I run PBE calculations in VASP 6.6.1 for 8 crystals that contain strontium, and the table shows the resulting maximum atomic spin moments. The geometries are those relaxed with PBEsol, a separate step with another method. The column with the mean atomic mass needs no calculation beyond the formula.

```
crystal,structure,max. spin moment of an atom (μB),mean atomic mass (u)
Sr3Fe2CuO6,P4/mmm,2.727,45
Sr2ZrOsO6,P4/mmm,0.252,55
SrCaZrRuO6,I-4,1.414,42
BaSrRu2O6,Pmma,1.171,52
BaSr2Ru3O9,P4/mmm,1.345,51
RbSrFe4As4,C2/m,1.319,70
Sr3Ru2SnO9,P4/mmm,1.394,49
Sr2MnTeO6,C2/m,4.333,45
```

- The maximum atomic spin moment ranges from 0.252 μB for Sr2ZrOsO6 up to 4.333 μB for Sr2MnTeO6.
- I see a tendency for the mean atomic mass to be lower in crystals whose maximum atomic spin moment is larger.
- Compare Sr2MnTeO6 with SrCaZrRuO6. The maximum atomic spin moment is 4.333 μB for Sr2MnTeO6 and 1.414 μB for SrCaZrRuO6. The mean atomic mass is 45 u and 42 u. So Sr2MnTeO6 has the larger maximum atomic spin moment and yet the higher mean atomic mass.
- BaSr2Ru3O9 has a mean atomic mass of 51 u and RbSrFe4As4 one of 70 u, although their maximum atomic spin moment is almost the same (1.345 μB and 1.319 μB).